I calculated the electron affinity, ionisation energy and band gap of 8 films with (001) faces with rev-vdW-DF2, using CP2K 2026.2, and the values are collected below. The crystal structures had been relaxed with PBE before these calculations.

| crystal | crystal structure | film | electron affinity (eV) | ionisation energy (eV) | band gap (eV) |
|---|---|---|---|---|---|
| ScN(001) | rock salt | 4.5 Å | 3.1 | 3.7 | 0.5 |
| LaNbO4(001) | I4_1/a | 8.8 Å | 3.2 | 7.1 | 3.9 |
| SiGe(001) | Pnma | 3.4 Å, H-capped | 3.5 | 5.0 | 1.4 |
| BaAgO2(001) | Cmcm | 8.7 Å | 3.5 | 4.4 | 0.9 |
| MgTi2O5(001) | Cmcm | 5.1 Å | 3.6 | 6.3 | 2.7 |
| KSbSe2(001) | P2/c | 12.5 Å | 3.9 | 5.0 | 1.0 |
| Na3AsS4(001) | P-42_1c | 18.0 Å | 4.5 | 6.0 | 1.6 |
| RuP4(001) | P-1 | 11.7 Å | 4.9 | 5.2 | 0.2 |

LaNbO4(001) has the largest band gap in the table (3.9 eV), and RuP4(001) has the smallest band gap (0.2 eV). As a tendency, I see a higher ionisation energy in the crystals whose band gap is larger. Compared with RuP4(001), BaAgO2(001) has a larger band gap (0.9 eV against 0.2 eV) and still an ionisation energy that is lower (4.4 eV against 5.2 eV). Split by whether they contain oxygen, the crystals give mean band gaps of 2.5 eV (the 3 that do) and 0.9 eV (the rest).